The table covers 9 crystals that contain cadmium. Its columns give the density, density of states near the Fermi level and band gap, as calculated with r2SCAN in GPAW. The mean atomic mass is not a calculated result. It follows from the chemical formula.

| crystal | structure | mean atomic mass (u) | density (g/cm³) | DOS within 0.2 eV of the Fermi level (states/eV per atom) | band gap (eV) |
|---|---|---|---|---|---|
| Hf2Cd | I4/mmm | 156 | 12.02 | 0.5 | 0.00 |
| Cd2Au | antifluorite | 141 | 10.19 | 0.4 | 0.00 |
| Cd7Pb | P4/mmm | 124 | 9.02 | 0.4 | 0.00 |
| CdO | CsCl type | 64 | 8.85 | 0.2 | 0.00 |
| Nb2Cd3Bi4 | P-43m | 151 | 8.00 | 0.8 | 0.00 |
| ZnCd2Ge | F-43m | 91 | 7.61 | 0.3 | 0.00 |
| Cd3PbTe4 | Pm-3m | 132 | 7.41 | 0.2 | 0.00 |
| Cd3P2 | P-3m1 | 80 | 6.20 | 0.1 | 0.00 |
| Cd2Ge2Te2SeS | Pmm2 | 92 | 5.90 | 0.0 | 0.00 |

The table shows a tendency. The higher the density, the higher the density of states near the Fermi level, in most cases. Cd2Au goes against this tendency when set beside Nb2Cd3Bi4. Its density is higher (10.19 g/cm³ against 8.00 g/cm³). Its density of states near the Fermi level is lower (0.4 states/eV per atom against 0.8 states/eV per atom). Among these crystals, the density is highest for Hf2Cd and lowest for Cd2Ge2Te2SeS. The values are 12.02 g/cm³ and 5.90 g/cm³.